Minimum optical phonon frequency, maximum zone-centre phonon frequency without LO shift and mean nearest-neighbour distance of crystals that contain indium

The table below lists the minimum optical phonon frequency, maximum zone-centre phonon frequency without LO shift and mean nearest-neighbour distance of 13 crystals that contain indium, calculated with PBE in the unnamed plane-wave code.

| crystal | min. optical phonon at Γ (cm⁻¹) | max. phonon at Γ, no LO shift (cm⁻¹) | mean nearest-neighbour distance (Å) |
|---|---|---|---|
| AlIn6 (C2/m) | 27 | 176.0 | 3.16 |
| GaInTe3 (P6_3/mmc) | −97 | 196.2 | 2.86 |
| Al3In (Cu3Au type) | 77 | 236.5 | 3.01 |
| GaInSbP (P3m1) | 39 | 294.2 | 2.59 |
| In2AsP (C2) | 52 | 300.2 | 2.61 |
| AlIn2SbAs2 (Imm2) | 45 | 317.8 | 2.63 |
| AlIn3Sb2P2 (Amm2) | 37 | 338.5 | 2.60 |
| Ba3Ca3InBiO2 (P-4m2) | −126 | 344.9 | 2.76 |
| AlIn2As3 (P3m1) | 29 | 346.0 | 2.57 |
| LiInTl2F6 (Fm-3m) | 45 | 451.5 | 2.31 |
| In2CuO4 (spinel) | 73 | 509.8 | 2.10 |
| InF3 (R-3c) | 88 | 569.4 | 2.10 |
| Al2GaInN4 (P3m1) | 84 | 782.5 | 1.95 |

As a rule, a higher maximum zone-centre phonon frequency without LO shift goes with a smaller mean nearest-neighbour distance in this table, with some exceptions. This does not hold for Ba3Ca3InBiO2 and GaInSbP. Although Ba3Ca3InBiO2 has a higher maximum zone-centre phonon frequency without LO shift, 344.9 cm⁻¹ against 294.2 cm⁻¹, its mean nearest-neighbour distance of 2.76 Å is larger than the 2.59 Å of GaInSbP. You will see some negative values among the phonon frequencies. These are how imaginary frequencies are written here, and an imaginary frequency tells us the structure is not stable as given.